Below are the lattice parameter a and density of 11 crystals of space group R3m that contain selenium. All values come from r2SCAN+D4 calculations run in VASP 6.6.1. Calculations of this kind do not show whether all of these crystals can be made, and some of them exist only on paper.

```
crystal     a (Å)  density (g/cm³)
BiSbTe2Se   4.256              6.9
CdHgSeS     4.252              6.5
ZnCdSe2     4.142              5.5
Sb2TeSeS    4.070              5.7
GaSbTe2Se   4.064              6.2
ZnCdSeS     4.062              5.0
InBiSe3     4.053              6.8
InSe        4.029              5.4
Zn4CdSe2S3  3.933              4.8
GaSe        3.758              5.0
Be4CdSe2S3  3.629              3.9
```

Of all the crystals listed, BiSbTe2Se has the highest density at 6.9 g/cm³, while Be4CdSe2S3 has the lowest at 3.9 g/cm³. There is a tendency for a higher density to come with a larger lattice parameter a, with some exceptions. The trend does not hold for InBiSe3 and ZnCdSe2. The density is 6.8 g/cm³ for InBiSe3 and 5.5 g/cm³ for ZnCdSe2, while the lattice parameter a is 4.053 Å for InBiSe3, which is smaller than the 4.142 Å of ZnCdSe2.